Table contents: Poisson's ratio, Fermi velocity and longitudinal speed of sound of 13 crystals of two elements, from PBE calculations performed with VASP.

```
crystal     structure  Poisson's ratio  mean Fermi velocity (×10⁵ m/s)  longitudinal speed of sound (km/s)
VAl3           I4/mmm           0.1775                           2.124                                8.26
ZrAl3          I4/mmm           0.1789                           5.939                                7.25
YAl3       Cu3Au type           0.1860                           7.352                                6.52
NbB2           P6/mmm           0.2117                           7.993                                9.07
NdS         rock salt           0.2642                           1.287                                4.42
NbCo3      Cu3Au type           0.2673                           2.513                                6.61
CrN         rock salt           0.2840                           2.148                                7.49
Co2P     antifluorite           0.2901                           4.818                                7.13
Pd3Ge      Cu3Au type           0.3507                           2.503                                4.64
Ta2Mo            Fmmm           0.3540                           5.483                                4.57
PtBi2          I4/mmm           0.3717                           7.129                                2.31
Ru2P     antifluorite           0.4014                           4.818                                5.92
ZnPb        CsCl type           0.4592                          11.983                                2.27
```

Crystals with a higher longitudinal speed of sound tend to have a lower Poisson's ratio. CrN deviates from this trend: its longitudinal speed of sound (7.49 km/s) exceeds that of YAl3 (6.52 km/s), yet its Poisson's ratio (0.2840) is higher than that of YAl3 (0.1860). The highest Poisson's ratio is found for ZnPb, the lowest Poisson's ratio for VAl3.